# Table of minimum optical phonon frequency, mean nearest-neighbour distance and maximum zone-centre phonon frequency without LO shift for crystals of three elements

Using SevenNet, the minimum optical phonon frequency, mean nearest-neighbour distance and maximum zone-centre phonon frequency without LO shift of the 8 crystals of three elements collected in this table were computed with SevenNet-0+D3(BJ). The column of mean atomic masses is derived from the formulas rather than computed.

```
crystal   structure  min. optical phonon at Γ (cm⁻¹)  mean nearest-neighbour distance (Å)  mean atomic mass (u)  max. phonon at Γ, no LO shift (cm⁻¹)
Sb2Te2Se       R-3m                            43.33                                2.989                   116                                 176.1
Ga5InTe6         Cm                            30.28                                2.579                   102                                 235.9
YTaO4          P2_1                            97.32                                2.048                    56                                 780.2
Zr2SeO3        Pmm2                            53.90                                2.128                    52                                 749.0
Al5As4P         R3m                            52.03                                2.421                    47                                 416.6
Zn2NCl         P3m1                            58.35                                2.061                    45                                 541.7
MgZnO2       Pmn2_1                           111.53                                1.978                    30                                 548.3
MgZnF4      P-42_1m                            71.10                                2.008                    28                                 502.1
```

Across the table, the mean nearest-neighbour distance ranges from 1.978 Å for MgZnO2 to 2.989 Å for Sb2Te2Se. In most cases, a larger mean nearest-neighbour distance goes together with a lower minimum optical phonon frequency. This does not hold for Sb2Te2Se compared with Ga5InTe6. With a larger mean nearest-neighbour distance, 2.989 Å versus 2.579 Å, Sb2Te2Se nonetheless has a higher minimum optical phonon frequency, 43.33 cm⁻¹ versus 30.28 cm⁻¹. For YTaO4 and Zn2NCl, the mean nearest-neighbour distance is nearly identical (2.048 Å and 2.061 Å), whereas the minimum optical phonon frequency differs markedly (97.32 cm⁻¹ and 58.35 cm⁻¹).